## Films with (10-11) faces: electron affinity and band gap

Listed below are 10 films with (10-11) faces together with their electron affinity and band gap. These values were obtained from calculations with r2SCAN performed in VASP 6.6.1.

\begin{tabular}{lrrrr}
\hline
crystal & crystal structure & film & electron affinity (eV) & band gap (eV) \\
\hline
GeSb2Te2Se2(10-11) & R-3m & 10.6 Å & 4.39 & 0.2 \\
C(10-11) & R-3 & 13.4 Å, H-capped & 0.63 & 3.4 \\
TiO2(10-11) & P6\_222 & 3.9 Å & 4.72 & 3.1 \\
CdTiO3(10-11) & R-3 & 13.0 Å & 3.24 & 3.2 \\
CaZn2P2(10-11) & P-3m1 & 9.2 Å & 3.77 & 1.3 \\
KSbO3(10-11) & R-3 & 4.5 Å & 2.79 & 3.1 \\
MgAl2C2(10-11) & P-3m1 & 7.9 Å & 1.91 & 1.7 \\
Rb2CO3(10-11) & P6\_3/mcm & 4.1 Å & 0.35 & 3.4 \\
BeF2(10-11) & P6\_222 & 13.3 Å & 2.39 & 7.0 \\
B(10-11) & R-3m & 4.0 Å & 5.09 & 0.2 \\
\hline
\end{tabular}

Of the crystals in the table, B(10-11) had the largest electron affinity, at 5.09 eV, and Rb2CO3(10-11) the smallest, at 0.35 eV. A tendency was apparent for the band gap to be smaller in crystals whose electron affinity was larger. This did not hold for CdTiO3(10-11) and MgAl2C2(10-11). The electron affinity of CdTiO3(10-11), 3.24 eV, exceeded that of MgAl2C2(10-11), 1.91 eV, but the band gap of CdTiO3(10-11) was larger, at 3.2 eV against 1.7 eV. Separating the 3 crystals that contain carbon from the others gave a mean electron affinity of 0.96 eV for the former and 3.77 eV for the latter.